The table below lists the maximum atomic spin moment and density of states near the Fermi level of 6 point defects in crystals that contain iron, calculated with r2SCAN in GPAW. Structural relaxation had been carried out beforehand with PBE, and the resulting structures were used without further change.

```
crystal,crystal structure,defect,max. spin moment of an atom (μB),DOS within 0.4 eV of the Fermi level (states/eV per atom)
HfFe2,cubic Laves,25% Zr,2.40,0.5
FeSe,NiAs type,25% As,3.01,1.0
LuFe2,cubic Laves,25% Sc,2.42,0.8
Fe7Co,Im-3m,"Fe-on-Co antisite, cell of 32 atoms",2.81,0.6
Zr2FeB2,P4/mbm,25% C,1.85,0.5
SrFeO2,P4/mmm,25% P,3.13,0.2
```

The highest density of states near the Fermi level in the table belongs to FeSe with 25% As, at 1.0 states/eV per atom, while the lowest is that of SrFeO2 with 25% P, at 0.2 states/eV per atom. The maximum atomic spin moment does not appear to follow the density of states near the Fermi level in any consistent way across this set of crystals.